This table holds calculated values of the density, maximum zone-centre phonon frequency without LO shift and mean nearest-neighbour distance for 7 crystals with the zinc-blende structure that contain tellurium, obtained with PET-MAD-S 1.6 in UPET.

```json
[
  {"crystal": "HgTe", "density (g/cm³)": 7.7, "max. phonon at Γ, no LO shift (cm⁻¹)": 97.46, "mean nearest-neighbour distance (Å)": 2.8489},
  {"crystal": "ZnTe", "density (g/cm³)": 5.6, "max. phonon at Γ, no LO shift (cm⁻¹)": 179.56, "mean nearest-neighbour distance (Å)": 2.6458},
  {"crystal": "MgTe", "density (g/cm³)": 3.7, "max. phonon at Γ, no LO shift (cm⁻¹)": 238.86, "mean nearest-neighbour distance (Å)": 2.7978},
  {"crystal": "CuTe", "density (g/cm³)": 6.4, "max. phonon at Γ, no LO shift (cm⁻¹)": 191.26, "mean nearest-neighbour distance (Å)": 2.5297},
  {"crystal": "AgTe", "density (g/cm³)": 6.4, "max. phonon at Γ, no LO shift (cm⁻¹)": 144.70, "mean nearest-neighbour distance (Å)": 2.7091},
  {"crystal": "BeTe", "density (g/cm³)": 5.0, "max. phonon at Γ, no LO shift (cm⁻¹)": 437.64, "mean nearest-neighbour distance (Å)": 2.4506},
  {"crystal": "CdTe", "density (g/cm³)": 5.7, "max. phonon at Γ, no LO shift (cm⁻¹)": 132.16, "mean nearest-neighbour distance (Å)": 2.8384}
]
```

In most cases, a crystal with a higher maximum zone-centre phonon frequency without LO shift has a smaller mean nearest-neighbour distance. MgTe and ZnTe go against this tendency: MgTe has the higher maximum zone-centre phonon frequency without LO shift (238.86 cm⁻¹ against 179.56 cm⁻¹), yet its mean nearest-neighbour distance is larger (2.7978 Å against 2.6458 Å). The series ZnTe 2.6458 Å, CdTe 2.8384 Å, HgTe 2.8489 Å differs only in one element, taken from successive rows of one group, and the mean nearest-neighbour distance rises throughout. The mean nearest-neighbour distance ranges from 2.4506 Å for BeTe to 2.8489 Å for HgTe.